Calculated mean nearest-neighbour distance and density of crystals that contain oxygen

Using UPET at the PET-OMat-S level, we calculated the mean nearest-neighbour distance and density of 15 crystals that contain oxygen. The results are tabulated below. The mean atomic mass in the table is not a calculated result but follows directly from the chemical formula.

| crystal | mean atomic mass (u) | mean nearest-neighbour distance (Å) | density (g/cm³) |
|---|---|---|---|
| CaRuPbBiO6 (F-43m) | 65.3 | 2.1836 | 7.32 |
| HfSnO4 (I4_1/amd) | 60.2 | 1.9833 | 7.55 |
| NbVIr2O8 (Pmmm) | 54.7 | 1.9957 | 8.10 |
| SnO2 (C222_1) | 50.2 | 1.9531 | 3.58 |
| LaNiO3 (cubic perovskite) | 49.1 | 2.0899 | 7.09 |
| Sr2RuSnO6 (P4/mmm) | 49.1 | 2.1720 | 6.16 |
| Lu2Si2O7 (C2/m) | 47.1 | 1.7444 | 6.16 |
| Y2ScInO6 (R3) | 43.4 | 2.1445 | 5.30 |
| Ti2CdSnO6 (R3) | 42.3 | 1.9822 | 5.40 |
| Ga2CO (P3m1) | 41.9 | 1.9877 | 5.44 |
| TiV2WO8 (P2) | 38.5 | 1.9219 | 5.79 |
| Mg3CdO4 (P-4m2) | 31.2 | 2.0277 | 3.88 |
| CaTiO3 (I4/mcm) | 27.2 | 2.0596 | 3.93 |
| Li2FeCoO4 (P2/m) | 24.1 | 1.9859 | 4.76 |
| LiTiO2 (R-3m) | 21.7 | 2.0790 | 3.91 |

Within this set, knowing the density of a crystal says little about its mean nearest-neighbour distance. At 2.1836 Å, the mean nearest-neighbour distance of CaRuPbBiO6 is the largest in the set. At the other end, Lu2Si2O7 has a mean nearest-neighbour distance of 1.7444 Å.